The values of Debye temperature and density shown here for 7 crystals of space group F-43m that contain tin were obtained from calculations with LDA, run in SIESTA 5.4.2. The mean atomic mass depends only on the formula of a crystal and is therefore not part of the calculated results.

```
crystal    elastic Debye temperature (K)  density (g/cm³)  mean atomic mass (u)
Mg4SiSnO8                         670.09            4.312                    27
LiAlPtSn                          201.96            9.129                    87
LiMgPtSn                          306.77            8.816                    86
SiSn6O8                           250.50            5.464                    58
Li2CuSn                           369.36            5.603                    49
SnSiO4                            312.51            2.606                    35
BaSnSO6                           587.66            5.808                    43
```

The highest Debye temperature in the table belongs to Mg4SiSnO8 (670.09 K), the lowest to LiAlPtSn (201.96 K). On the whole, Debye temperature and mean atomic mass move in opposite directions here: where the Debye temperature is higher, the mean atomic mass is mostly lower.

A departure from this pattern is seen for LiMgPtSn and SiSn6O8. Their Debye temperatures are 306.77 K and 250.50 K, so LiMgPtSn has the higher Debye temperature, but the mean atomic masses are 86 u and 58 u, so the mean atomic mass of LiMgPtSn is higher. For LiMgPtSn and SnSiO4, the Debye temperature is nearly equal (306.77 K against 312.51 K), whereas the mean atomic mass differs markedly (86 u against 35 u). Averaged over the 4 crystals that contain oxygen, the Debye temperature is 455.19 K, while the remaining crystals average 292.70 K.